### Change in volume per atom, maximum gap near the Fermi level and distance to the site's neighbours of point defects in crystals that contain silver, calculated values

For 9 point defects in crystals that contain silver, the change in volume per atom, maximum gap near the Fermi level and distance to the site's neighbours were computed with PBE in the unnamed code. The table shows them.

```
crystal     crystal structure                                                               defect  change in volume (%)  max. gap near the Fermi level (eV)  mean distance to neighbours (Å)
Ag2O                    Pn-3m                                                                25% F                 −6.46                                 0.5                            2.409
Na2AgBi3S6               C2/m                                           Zn-doped, cell of 24 atoms                 −3.36                                 1.1                            2.654
LiAgO                   P-42m                                           Zn-doped, cell of 24 atoms                 −1.49                                 0.4                            1.820
AgI                     I-4m2    Te-doped, +3% biaxial strain in the (001) plane, cell of 32 atoms                 −0.85                                 1.1                            2.714
Ag4SO                   P-43m                                            N-doped, cell of 24 atoms                 −0.83                                 0.7                            2.032
AlAgSe2            I2_12_12_1  Hg-doped, −1.5% biaxial strain in the (100) plane, cell of 32 atoms                  1.41                                 0.8                            2.819
AgHF2                    R-3m                                           Cl-doped, cell of 32 atoms                  4.15                                 1.7                            1.802
Ag4Br3Cl                Pm-3m                                           Pb-doped, cell of 32 atoms                  5.75                                 1.0                            3.051
NaLiAg2O2                C2/c                                           Pb-doped, cell of 24 atoms                  5.79                                 1.2                            2.500
```

Of the crystals in the table, Pb-doped Ag4Br3Cl has the largest distance to the site's neighbours, 3.051 Å, and Cl-doped AgHF2 the smallest distance to the site's neighbours, 1.802 Å. I see no clear link between the distance to the site's neighbours and the change in volume per atom here. For Zn-doped LiAgO and Cl-doped AgHF2, the distance to the site's neighbours hardly differs (1.820 Å, 1.802 Å), while the change in volume per atom does (−1.49 %, 4.15 %).